Below are calculated values of the net spin moment per atom and mean nearest-neighbour distance for 12 crystals of space group R3m that contain oxygen. The method is PBEsol, and the program is VASP.

```
crystal     net moment per atom (μB)  mean nearest-neighbour distance (Å)
Mn3PO7                          1.09                                1.709
ScFeO3                          0.50                                1.898
CoPdTeO                         0.58                                2.098
Li2V3MnO8                       0.57                                1.924
ZrRuPb2O6                       0.20                                2.103
Li2Ta3MnO8                      0.31                                1.996
FeAsO3                          0.98                                1.845
Li2Nb3MnO8                      0.15                                2.000
Fe2BiPO6                        0.60                                1.813
Co3Sn2SeO                       0.14                                2.154
MgCo4O8                         0.46                                1.851
Cr3PO7                          0.82                                1.718
```

The net spin moment per atom is largest for Mn3PO7, with 1.09 μB. It is smallest for Co3Sn2SeO, with 0.14 μB. The mean nearest-neighbour distance and the net spin moment per atom tend to move in opposite directions. Where the mean nearest-neighbour distance is larger, the net spin moment per atom is mostly smaller. The tendency fails for CoPdTeO and MgCo4O8. Of the two, CoPdTeO has the larger mean nearest-neighbour distance, with 2.098 Å against 1.851 Å. But the net spin moment per atom of CoPdTeO is larger: 0.58 μB against 0.46 μB. The net spin moment per atom averages 0.84 μB over the 3 crystals that contain phosphorus. Over the rest it averages 0.43 μB. For FeAsO3 and MgCo4O8, the mean nearest-neighbour distance is nearly the same, 1.845 Å against 1.851 Å. The net spin moment per atom differs clearly, 0.98 μB against 0.46 μB. Along Li2V3MnO8 0.57 μB, Li2Nb3MnO8 0.15 μB, Li2Ta3MnO8 0.31 μB, one element is replaced by the next one down its group. The net spin moment per atom follows no steady direction.